### Crystals of three elements: minimum direct gaps

The minimum direct gaps below were calculated for 7 crystals of three elements with PW91, using FLEUR MaX-R8.1. The geometries come from an earlier relaxation with PBE+D3(BJ). The column of mean atomic mass follows directly from each formula.

| crystal | mean atomic mass (u) | minimum direct gap (eV) |
|---|---|---|
| SiGeN2 (R3m) | 32.2 | 2.207 |
| ZnSnO2 (P4mm) | 54.0 | 1.843 |
| MoSeS (R3m) | 69.0 | 1.665 |
| SnSeS (P3m1) | 76.6 | 1.180 |
| CdHgBr4 (P-4m2) | 105.4 | 1.676 |
| BiSeCl (Pnma) | 107.8 | 1.726 |
| Sb2Te2Se (R3m) | 115.5 | 0.207 |

Of all entries, SiGeN2 has the largest minimum direct gap (2.207 eV) and Sb2Te2Se the smallest (0.207 eV). By and large, the crystals with the larger minimum direct gap are those with the lower mean atomic mass. BiSeCl and MoSeS break the pattern. The minimum direct gap of BiSeCl is larger (1.726 eV against 1.665 eV), but its mean atomic mass is higher (107.8 u against 69.0 u). Averaged over the 4 crystals that contain selenium, the minimum direct gap is 1.194 eV. Over the remaining crystals it is 1.909 eV.